Listed here are 8 crystals that contain tantalum with their longitudinal speed of sound and Poisson's ratio, each obtained from a PET-OMat-S calculation in UPET 0.3.1.

| crystal | longitudinal speed of sound (km/s) | Poisson's ratio |
|---|---|---|
| TaFeNiPt (P4mm) | 4.52 | 0.3247 |
| TiTaAlMo (F-43m) | 4.97 | 0.3869 |
| TaNbRu2 (P4mm) | 5.02 | 0.3613 |
| TaAlGa2 (I-4m2) | 5.14 | 0.2512 |
| TiTa4NbC4 (C2/m) | 5.96 | 0.2695 |
| TaNbP2 (P-6m2) | 6.38 | 0.2417 |
| TaW2C3 (P-6m2) | 6.55 | 0.2350 |
| TaNbN2 (Fdd2) | 7.42 | 0.2283 |

As a rule, a higher Poisson's ratio goes along with a lower longitudinal speed of sound in this table. The trend does not hold for TiTaAlMo and TaFeNiPt. Although TiTaAlMo has the higher Poisson's ratio (0.3869 against 0.3247), its longitudinal speed of sound is higher: 4.97 km/s against 4.52 km/s. For Poisson's ratio, the range runs from 0.2283 for TaNbN2 up to 0.3869 for TiTaAlMo.